### Point defects in crystals that contain osmium, calculated substitution energy and change in volume per atom

In the table, 8 point defects in crystals that contain osmium are given with their substitution energy and change in volume per atom, which were obtained from r2SCAN calculations in the unnamed code.

| crystal | crystal structure | defect | substitution energy (eV) | change in volume (%) |
|---|---|---|---|---|
| ScOs2 | P6_3/mmc | Ti-doped, cell of 36 atoms | 0.72 | -0.457 |
| ZrOs2 | P6_3/mmc | W-doped, cell of 36 atoms | 2.44 | -0.761 |
| LuOs3B2 | P6/mmm | Pt-doped, cell of 36 atoms | -0.78 | 0.310 |
| CsOs2O6 | Fd-3m | H-doped, cell of 36 atoms | 2.34 | -0.383 |
| HfOs2 | P6_3/mmc | Ta-doped, cell of 36 atoms | 0.99 | -0.393 |
| OsS2 | Pa-3 | N-doped, cell of 48 atoms | 3.47 | -1.083 |
| OsAs2 | Pnnm | Sb-doped, cell of 24 atoms | 0.68 | 1.660 |
| ThOs2B2 | Fddd | La-doped, cell of 30 atoms | 0.16 | 0.232 |

In general, the substitution energy is lower where the change in volume per atom is larger. H-doped CsOs2O6 and Ti-doped ScOs2 go against this. Although the change in volume per atom of H-doped CsOs2O6 (-0.383 %) is larger than that of Ti-doped ScOs2 (-0.457 %), a higher substitution energy is obtained for H-doped CsOs2O6: 2.34 eV against 0.72 eV. Among the listed crystals, the substitution energy is highest for N-doped OsS2, at 3.47 eV, and lowest for Pt-doped LuOs3B2, at -0.78 eV.

The defects are neutral, and their energies refer to atoms exchanged with the pure elements.